# Films that contain tin: work function and density of states near the Fermi level

The table lists the work function and density of states near the Fermi level of 6 films that contain tin, calculated with WC in Quantum ESPRESSO. The geometries had been relaxed with a different method, PBEsol, prior to these calculations.

```
crystal        crystal structure                     film  work function (eV)  DOS within 0.2 eV of the Fermi level (states/eV per atom)
FeSn2(101)                I4/mcm                   10.2 Å                4.23                                                        0.7
SnPb(110)                   Pmma                   11.8 Å                3.87                                                        0.6
SnAs(110)                      –  12 Å, Sn at the surface                4.52                                                        0.4
Al3Au4Sn(001)                  –  12 Å, Sn at the surface                4.32                                                        0.4
SnP(100)                       –  12 Å, Sn at the surface                4.71                                                        0.3
Cu3Sn(0001)                    –   8 Å, Sn at the surface                4.54                                                        0.3
```

As a tendency, the density of states near the Fermi level was lower for crystals with a larger work function. One exception was FeSn2(101): its work function was larger than that of SnPb(110) (4.23 eV against 3.87 eV), yet its density of states near the Fermi level was higher (0.7 states/eV per atom against 0.6 states/eV per atom).